A table of change in volume per atom and distance to the site's neighbours for point defects in crystals that contain carbon

For 16 point defects in crystals that contain carbon I computed the change in volume per atom and distance to the site's neighbours with PET-OMat-S in UPET. The table gives the results.

```
crystal    crystal structure                                             defect  change in volume (%)  mean distance to neighbours (Å)
ZrNbC2                P4/mmm                         Hf-doped, cell of 32 atoms                  −0.2                           2.2845
Ti2CO                   R-3m                                           12.5% Hf                   3.2                           2.2137
Cr2GaC              P6_3/mmc                                              25% N                   0.3                           1.9482
InFe3C                 Pm-3m                                             25% Al                  −2.5                           2.6394
SiGe2C                  Pmm2                                            6.25% P                   1.8                           2.3947
Si3Sn2C5                P3m1                          N-doped, cell of 30 atoms                  −0.5                           2.0065
CaCO3                   R-3c                                           16.7% Cu                  −4.3                           2.1962
ZrHf2C3                 Immm                          S-doped, cell of 30 atoms                   2.5                           2.4960
Si5GeC6                 P3m1                          B-doped, cell of 48 atoms                   1.0                           1.9432
WMoC2                   Pmm2                                             25% Nb                   1.5                           2.2492
Ti2GeC              P6_3/mmc                         Sc-doped, cell of 32 atoms                   1.4                           2.2398
V2AlC               P6_3/mmc                                             25% Zn                   0.0                           2.8250
TiTaCN                   R3m                         Bi-doped, cell of 28 atoms                   3.6                           2.3867
Ti2AlC              P6_3/mmc                         Zr-doped, cell of 32 atoms                   1.6                           2.2314
Ti2Nb2CN3               Pmmm                         Sn-doped, cell of 32 atoms                   2.2                           2.2046
SiC                   Cmc2_1  6.25% In, +2% biaxial strain in the (11-20) plane                   1.3                           2.1301
```

At the top of the range in distance to the site's neighbours is V2AlC with 25% Zn with 2.8250 Å, at the bottom B-doped Si5GeC6 with 1.9432 Å. There is no clear pattern connecting the change in volume per atom with the distance to the site's neighbours in these data.

Taking the 4 crystals that contain silicon separately, I get a mean distance to the site's neighbours of 2.1186 Å. The other crystals average 2.3262 Å. Ti2CO with 12.5% Hf and CaCO3 with 16.7% Cu are almost equal in distance to the site's neighbours, at 2.2137 Å and 2.1962 Å. Their changes in volume per atom, 3.2 % and −4.3 %, are clearly apart.